Mean nearest-neighbour distance, lattice thermal conductivity at 300 K and density of crystals that contain sulfur

The following 7 crystals that contain sulfur are listed with their mean nearest-neighbour distance, lattice thermal conductivity at 300 K and density, as calculated with rev-vdW-DF2 in the program Quantum ESPRESSO. The mean atomic mass follows from the formula alone and does not come from the calculations.

\begin{tabular}{lrrrr}
\hline
crystal & mean nearest-neighbour distance (Å) & lattice thermal conductivity at 300 K (W/(m K)) & density (g/cm³) & mean atomic mass (u) \\
\hline
BS (P-3m1) & 1.8261 & 137.2 & 2.564 & 21.4 \\
WS2 (P6\_3/mmc) & 2.4171 & 121.0 & 7.628 & 82.7 \\
BeS (P-3m1) & 2.0890 & 64.2 & 2.172 & 20.5 \\
WTeS (R3m) & 2.5380 & 26.9 & 8.861 & 114.5 \\
ZrHfS4 (P-3m1) & 2.5575 & 10.0 & 4.920 & 66.3 \\
HfSeS (P3m1) & 2.5861 & 10.0 & 6.817 & 96.5 \\
SnS2 (CdI2 type) & 2.5966 & 9.5 & 4.385 & 60.9 \\
\hline
\end{tabular}

Among these crystals, the lattice thermal conductivity at 300 K is highest for BS and lowest for SnS2, at 137.2 W/(m K) and 9.5 W/(m K) respectively. As a rule, a larger mean nearest-neighbour distance goes with a lower lattice thermal conductivity at 300 K, though the pattern is not strict. WS2 and BeS go against this tendency. The mean nearest-neighbour distance of WS2 is larger (2.4171 Å against 2.0890 Å), while its lattice thermal conductivity at 300 K is higher: 121.0 W/(m K) against 64.2 W/(m K).